Below are the defect formation energy, outward shift of the neighbours and maximum shift of a host atom for 8 boron vacancies, calculated with SevenNet-0 as implemented in SevenNet.

```
crystal	crystal structure	defect	defect formation energy (eV)	mean outward shift of neighbours (Å)	max. shift of a host atom (Å)
CaB6	Pm-3m	B vacancy, cell of 55 atoms	2.32	0.0	0.10
TaB	Cmcm	B vacancy, cell of 27 atoms	0.32	0.1	0.10
BP	wurtzite	B vacancy, cell of 35 atoms	1.96	-0.1	0.07
InBO3	R-3c	B vacancy, cell of 39 atoms	10.22	-0.1	0.06
ReB2	P6_3/mmc	B vacancy, cell of 53 atoms	0.63	0.0	0.05
WB2	P6_3/mmc	B vacancy (site 2 of 3), cell of 47 atoms	0.24	0.0	0.04
Fe2Co21B6	Fm-3m	B vacancy, cell of 28 atoms	1.59	0.0	0.03
B3AsP2	I-4m2	B vacancy (next to 4 P), cell of 29 atoms	1.83	0.0	0.02
```

Comparing the defect formation energy with the maximum shift of a host atom row by row, no consistent pattern shows up.

Each defect is neutral, and its energy is computed for atoms exchanged with the pure elements.